The table below lists outward shift of the neighbours and defect formation energy for 9 point defects in crystals that contain ruthenium. All values were calculated with PET-OMAD-S in UPET.

```
crystal   crystal structure                                                                      defect  mean outward shift of neighbours (Å)  defect formation energy (eV)
RuSi                  P2_13                                         Ru-on-Si antisite, cell of 32 atoms                                   0.0                          4.47
Ru4Si3Ge                 R3                                                Si vacancy, cell of 31 atoms                                   0.0                          3.22
LaRu4P12               Im-3                                          Ru-on-P antisite, cell of 34 atoms                                   0.0                          2.83
Ru                      fcc                                                Ru vacancy, cell of 26 atoms                                   0.0                          2.72
Al2CuRu                Cmmm           Al-on-Ru antisite (next to 8 Al, 3 Cu and 3 Ru), cell of 32 atoms                                   0.1                          2.00
TaRuN                P4/nmm                                                Ru vacancy, cell of 23 atoms                                   0.0                          1.23
ZrRuAs                P-62m                                                Ru vacancy, cell of 26 atoms                                   0.0                          1.09
AlRu                   R-3m  Ru-on-Al antisite, +1% biaxial strain in the (111) plane, cell of 32 atoms                                   0.0                          0.49
TiRu              CsCl type                                         Ti-on-Ru antisite, cell of 32 atoms                                   0.0                          0.43
```

At the two ends of the defect formation energy range sit the Ru-on-Si antisite in RuSi, with 4.47 eV, and the Ti-on-Ru antisite in TiRu, with 0.43 eV. Here the defect formation energy and the outward shift of the neighbours appear largely unrelated.

The defects are neutral, and their energies refer to atoms exchanged with the pure elements.